# Minimum direct gaps in crystals of three elements

Here we collect the minimum direct gaps of 10 crystals of three elements. The values come from calculations with PBE0@PBE, run in GPAW 26.7.0. The crystal structures had been relaxed with PBE before these calculations. The formula alone gives the mean atomic mass. No calculation is needed for it.

\begin{tabular}{lrrr}
\hline
crystal & structure & mean atomic mass (u) & minimum direct gap (eV) \\
\hline
LaLuO3 & P3m1 & 72.38 & 6.80 \\
Ge2N2O & Cmc2\_1 & 37.85 & 4.87 \\
Na2Si2O5 & P4/mmm & 20.24 & 5.22 \\
MgSiN2 & P3m1 & 20.10 & 3.56 \\
YTaO4 & P2/c & 55.64 & 7.02 \\
ZrHfO4 & P2\_1 & 55.62 & 6.45 \\
Al2InN3 & Cm & 35.13 & 3.56 \\
GaIn3P4 & P-43m & 67.26 & 1.92 \\
MgZnO2 & Pmc2\_1 & 30.42 & 4.47 \\
Si5Ge6Sn & Cm & 57.91 & 1.44 \\
\hline
\end{tabular}

YTaO4 has the largest minimum direct gap in the table, 7.02 eV. Si5Ge6Sn has the smallest, 1.44 eV. Knowing the mean atomic mass of a crystal here says little about its minimum direct gap.